Calculations with HSE06 in the unnamed plane-wave code gave the volume per atom, density and band gap of 14 crystals that contain sulfur, which are collected in the table.

| crystal | structure | volume per atom (Å³) | density (g/cm³) | band gap (eV) |
|---|---|---|---|---|
| SrMnSO6 | P312 | 11.6 | 4.308 | 3.762 |
| ZnCu2SiS4 | Pmn2_1 | 18.3 | 3.951 | 2.654 |
| CdCu2SiS4 | Pmn2_1 | 19.5 | 4.217 | 2.340 |
| Cu3AsSe2S2 | Cmm2 | 19.9 | 5.076 | 0.000 |
| GaAg2BSe2S2 | C2 | 20.4 | 5.271 | 2.311 |
| CuAg2C3S3N3 | Cm | 21.5 | 2.914 | 3.264 |
| ScInS2 | P6_3/mmc | 22.6 | 4.113 | 0.937 |
| SrAlGaS4 | P4/nbm | 23.9 | 3.105 | 3.720 |
| InAuS2 | I-42d | 24.2 | 6.451 | 0.382 |
| PbS | rock salt | 26.6 | 7.474 | 0.865 |
| Pb5SeS4 | C2/m | 27.1 | 7.611 | 0.844 |
| AgSbS | Pnma | 27.5 | 5.274 | 0.862 |
| Mg2TeS | Cm | 27.7 | 3.121 | 2.803 |
| MgCdTeS | Cm | 28.7 | 4.292 | 2.068 |

- As a tendency, the crystals whose density is higher show a smaller band gap.
- An exception is found in SrMnSO6 and ZnCu2SiS4: the density of SrMnSO6 is higher (4.308 g/cm³ against 3.951 g/cm³), but its band gap of 3.762 eV is larger than the 2.654 eV of ZnCu2SiS4.
- Of all entries, Pb5SeS4 has the highest density (7.611 g/cm³) and CuAg2C3S3N3 the lowest (2.914 g/cm³).
- For the 3 entries that contain selenium, the mean density comes to 5.986 g/cm³. The rest of the table averages 4.475 g/cm³.
- The density of SrMnSO6 is 4.308 g/cm³ and that of MgCdTeS is 4.292 g/cm³, almost equal. Their band gap, however, differs clearly: 3.762 eV against 2.068 eV.